## Computed formation energy, band gap, density and effective electron mass of selected crystals of four elements

This table gives calculated values of the formation energy, band gap, density and effective electron mass for 7 crystals of four elements. All calculations were carried out with PBE in the unnamed code.

| crystal | structure | formation energy (eV/atom) | band gap (eV) | density (g/cm³) | electron mass (mₑ) |
|---|---|---|---|---|---|
| Sr2HfPbO6 | P4/mmm | -2.4252 | 0.590 | 7.3 | 0.20 |
| Zn3Hg2PbSe6 | Cm | -0.4558 | 0.995 | 6.4 | 0.26 |
| ZrHf2Pb3O9 | P-3m1 | -2.4556 | 2.408 | 9.2 | 0.28 |
| Sc3Zn2GaO8 | R-3m | -2.5918 | 2.871 | 4.6 | 0.32 |
| NaHf2HO5 | Cm | -2.6271 | 2.985 | 6.5 | 0.60 |
| Ba4CaZr5O15 | Cmmm | -3.2489 | 3.181 | 5.7 | 0.52 |
| LuYTa2O8 | P2 | -3.2340 | 4.187 | 8.3 | 2.17 |

The effective electron mass and the band gap broadly move together. A crystal with a larger effective electron mass will usually have a larger band gap, though not always. The trend does not hold everywhere. Compare NaHf2HO5 and Ba4CaZr5O15, with an effective electron mass of 0.60 mₑ and 0.52 mₑ respectively. Although NaHf2HO5 has the larger effective electron mass, its band gap of 2.985 eV is smaller than the 3.181 eV found for Ba4CaZr5O15. The band gap ranges from 0.590 eV for Sr2HfPbO6 to 4.187 eV for LuYTa2O8. Of the crystals in the table, 3 contain lead. Their mean band gap is 1.331 eV, whereas that of the rest is 3.306 eV.